The following table presents the maximum atomic spin moment, distance to the site's neighbours and gap between filled and empty levels of 6 point defects in crystals that contain lead, as calculated with PBE using GPAW 26.7.0.

```
crystal   crystal structure                                             defect  max. spin moment of an atom (μB)  mean distance to neighbours (Å)  gap between filled and empty levels (eV)
PbBr2                     –                                      25% Sb, sheet                              0.33                           3.1033                                     0.380
PbIF                      –                  Bi-doped, sheet, cell of 24 atoms                              0.31                           3.0929                                     0.745
PbClF                P4/nmm  12.5% In, −1.5% biaxial strain in the (001) plane                              0.30                           2.3301                                     0.380
PbF2               fluorite                         Ag-doped, cell of 24 atoms                              0.23                           2.5932                                     0.000
PbTiO3                 P4mm                                             25% Sb                              0.21                           2.1143                                     0.088
CsPb2Br5             I4/mcm                         Ba-doped, cell of 32 atoms                              0.06                           3.5902                                     0.000
```

The gap between filled and empty levels and the maximum atomic spin moment vary largely in the same direction: a larger gap between filled and empty levels usually coincides with a larger maximum atomic spin moment. Bi-doped PbIF and PbBr2 with 25% Sb do not follow the tendency. The gap between filled and empty levels is 0.745 eV for Bi-doped PbIF and 0.380 eV for PbBr2 with 25% Sb, so larger for Bi-doped PbIF, while the maximum atomic spin moment of Bi-doped PbIF (0.31 μB) is smaller than that of PbBr2 with 25% Sb (0.33 μB).